Below are 11 films that contain sodium. For each one, VASP calculations at the PBE+D3(BJ) level give the ionisation energy and minimum direct gap shown. Before these calculations, another method, PBEsol, relaxed the structures.

```
crystal          crystal structure                     film  ionisation energy (eV)  minimum direct gap (eV)
NaI(110)                         –  11 Å, Na at the surface                    5.54                     3.19
Na3PS4(001)                  I-43m                   13.8 Å                    5.75                     2.44
KNaLi2Te2(110)                Pmma                    9.3 Å                    4.25                     2.06
Na3AlP2(001)                  Ibam                    9.0 Å                    3.96                     1.32
Na3LiS4(11-20)               P-6m2                    4.3 Å                    3.87                     1.71
Na3Ag2I5(110)                    –  11 Å, Ag at the surface                    6.22                     1.81
NaZnP(100)                  P4/nmm                   12.0 Å                    3.68                     0.78
Na2BrCl(110)                P4/mmm                   11.5 Å                    6.56                     4.67
NaZnAs(100)                 P4/nmm                   10.3 Å                    3.66                     0.20
NaBiS2(11-20)                 R-3m                   16.1 Å                    4.78                     1.56
NaLiAl2Se4(110)             C222_1                   13.2 Å                    5.46                     2.45
```

The minimum direct gap ranges from 0.20 eV for NaZnAs(100) up to 4.67 eV for Na2BrCl(110). In general, a larger minimum direct gap goes with a higher ionisation energy in this table. NaLiAl2Se4(110) and Na3Ag2I5(110) go against the tendency. The minimum direct gap of NaLiAl2Se4(110) is larger (2.45 eV, compared with 1.81 eV), and still its ionisation energy is lower: 5.46 eV compared with 6.22 eV.